For 16 crystals that contain gold, the minimum direct gaps were calculated with PBEsol in VASP. The values are given below. Mean atomic masses are taken from the formulas, not from the calculations.

```
crystal,mean atomic mass (u),minimum direct gap (eV)
Li3AuS2 (Ibam),47,1.9
K2AuBi (Cmcm),121,1.0
Rb2CuAuO2 (C2/m),77,1.2
AlCd2AuSe4 (I-42m),96,0.1
AuBS2 (I-42d),68,1.7
Au2BiS3 (P2_1/c),117,0.7
Y2AgAuO4 (P-6m2),68,2.6
Cs2AuAsF6 (Fm-3m),65,1.5
Au4PF (P-43m),140,0.4
ZnAu2SiS4 (I-4),77,0.6
ScAuO2 (R-3m),68,1.8
NaAuBr2 (R-3m),95,0.8
ZrInAu (half-Heusler),134,0.5
AuP2 (P2_1/c),86,0.4
Ca2AuAs (Heusler),88,0.2
AlAuPt2F12 (P-1),53,0.9
```

The minimum direct gap of Y2AgAuO4, 2.6 eV, is the largest minimum direct gap in the table. At the other end stands AlCd2AuSe4 with 0.1 eV. A higher mean atomic mass tends to go with a smaller minimum direct gap, though not in every case. Against the tendency, the minimum direct gap of K2AuBi is larger than that of AuP2 (1.0 eV against 0.4 eV), although K2AuBi has the higher mean atomic mass (121 u against 86 u).